For 17 crystals of three elements, we calculated the mean nearest-neighbour distance, density and formation energy with PBEsol, using Quantum ESPRESSO 7.5, and collect the results in the following table.

| crystal | structure | mean nearest-neighbour distance (Å) | density (g/cm³) | formation energy (eV/atom) |
|---|---|---|---|---|
| GePbH8 | Amm2 | 1.11 | 4.9 | 0.21 |
| Si2GeC | Pmn2_1 | 2.01 | 4.0 | 0.15 |
| Hg2TeS | P4/mmm | 2.87 | 9.7 | 0.00 |
| Ag4SO | P-43m | 2.09 | 6.4 | −0.02 |
| CdSiAs2 | I-42d | 2.43 | 5.1 | −0.09 |
| Hg6Te5S | P-4m2 | 2.77 | 7.8 | −0.12 |
| NiPtMo | Imm2 | 2.62 | 14.4 | −0.27 |
| Al2BP3 | I-4m2 | 2.20 | 2.5 | −0.31 |
| SrCd2Ge2 | I4/mmm | 2.80 | 6.6 | −0.34 |
| YB2C2 | P4/mbm | 1.75 | 4.5 | −0.50 |
| Ag2ClF | P4/mmm | 2.50 | 6.5 | −0.62 |
| Na7LiO4 | P-43m | 2.33 | 2.4 | −1.26 |
| RbOs2O6 | Fd-3m | 2.04 | 7.2 | −1.30 |
| Rb4IF3 | Pm-3m | 3.19 | 3.4 | −2.15 |
| Ta2PdO6 | Cmmm | 1.97 | 8.8 | −2.18 |
| NaNbO3 | Cmcm | 2.08 | 4.6 | −2.57 |
| TaVO5 | P4/nmm | 1.74 | 5.7 | −2.66 |

Of all entries, GePbH8 shows the highest formation energy, at 0.21 eV/atom, while TaVO5 shows the lowest formation energy, at −2.66 eV/atom. In this table, the mean nearest-neighbour distance and the formation energy show no clear relation to each other.

RbOs2O6 and NaNbO3 have nearly the same mean nearest-neighbour distance (2.04 Å and 2.08 Å), but their formation energy differs clearly: −1.30 eV/atom for RbOs2O6 and −2.57 eV/atom for NaNbO3. For the 6 crystals that contain oxygen, the mean formation energy comes to −1.67 eV/atom. The other crystals give a mean of −0.37 eV/atom.